For 9 crystals that contain boron, the volume per atom and density were calculated with PBE+D3(BJ) in Quantum ESPRESSO and are given in the table.

| crystal | volume per atom (Å³) | density (g/cm³) |
|---|---|---|
| Al2B4AsN5 (P3m1) | 10.636 | 3.151 |
| AlBP2 (P3m1) | 14.013 | 2.955 |
| AlB2P3 (P-6m2) | 15.369 | 2.549 |
| AlB2N3 (P-6m2) | 10.684 | 2.347 |
| AlB2As3 (P-3m1) | 16.272 | 4.650 |
| AlB2As3 (P-6m2) | 17.588 | 4.301 |
| Al2B2PN3 (R3m) | 9.639 | 3.200 |
| AlB3SbN3 (P3m1) | 9.592 | 4.830 |
| AlBAs2 (R3m) | 18.156 | 4.290 |

Of all entries, AlB3SbN3 has the highest density, at 4.830 g/cm³, and AlB2N3 the lowest, at 2.347 g/cm³. Sorting by density gives no recognisable order in volume per atom. Rule: density = mean atomic mass / volume per atom. For u and Å³, the factor 1.6605 converts the result to g/cm³.